Computed lattice parameter a and density of crystals of space group P6_222 that contain oxygen

The following values are calculated, not measured: lattice parameter a and density for 6 crystals of space group P6_222 that contain oxygen, obtained with SevenNet-l3i5+D3(BJ) in SevenNet. Unlike the other columns, the mean atomic mass is taken from the formula rather than from any calculation.

```
crystal  a (Å)  mean atomic mass (u)  density (g/cm³)
CO2       4.26                 14.67            2.928
SiO2      5.08                 20.03            2.402
GeO2      5.39                 34.88            3.499
TiO2      5.73                 26.62            2.224
SnO2      6.04                 50.24            3.594
HfO2      6.19                 70.16            4.702
```

At the upper end of the lattice parameter a values is HfO2 with 6.19 Å. At the lower end is CO2 with 4.26 Å. There is a general tendency for the mean atomic mass to be higher in crystals whose lattice parameter a is larger, with some departures. Compare TiO2 with GeO2. The lattice parameter a is 5.73 Å for TiO2 and 5.39 Å for GeO2, so it is larger for TiO2, yet the mean atomic mass of TiO2, 26.62 u, is lower than the 34.88 u of GeO2.